# Films that contain nitrogen compared by mean nearest-neighbour distance and surface energy

The table below lists the mean nearest-neighbour distance and surface energy of 11 films that contain nitrogen, all calculated with PBEsol in Quantum ESPRESSO.

\begin{tabular}{lrrrr}
\hline
crystal & crystal structure & film & mean nearest-neighbour distance (Å) & surface energy (J/m²) \\
\hline
ZrN(110) & rock salt & 8.0 Å & 2.1704 & 3.0 \\
ZrTiN2(010) & C2/m & 14.0 Å & 2.0945 & 2.7 \\
YSc2In3N6(100) & C2/m & 4.9 Å & 2.2151 & 2.3 \\
LiMgN(001) & Pnma & 5.0 Å & 1.9667 & 1.9 \\
Nb2CN(11-20) & P3m1 & 6.5 Å & 1.9783 & 1.7 \\
Zr3CN2(010) & Immm & 9.2 Å & 2.2009 & 1.6 \\
AlBN2(010) & Cm & 8.2 Å & 1.5659 & 1.5 \\
MgGaN(100) & P4/nmm & 7.9 Å & 1.9305 & 1.5 \\
TiCrN2(110) & P4/mmm & 4.2 Å & 1.9706 & 1.3 \\
Sc3AlInN5(010) & Cm & 8.9 Å & 2.1268 & 1.1 \\
ScInN2(110) & P4/mmm & 6.8 Å & 2.2244 & 1.1 \\
\hline
\end{tabular}

Looking down the mean nearest-neighbour distance column, the largest value belongs to ScInN2(110) (2.2244 Å) and the smallest to AlBN2(010) (1.5659 Å). Sorting by surface energy leaves the mean nearest-neighbour distance scattered without a clear pattern.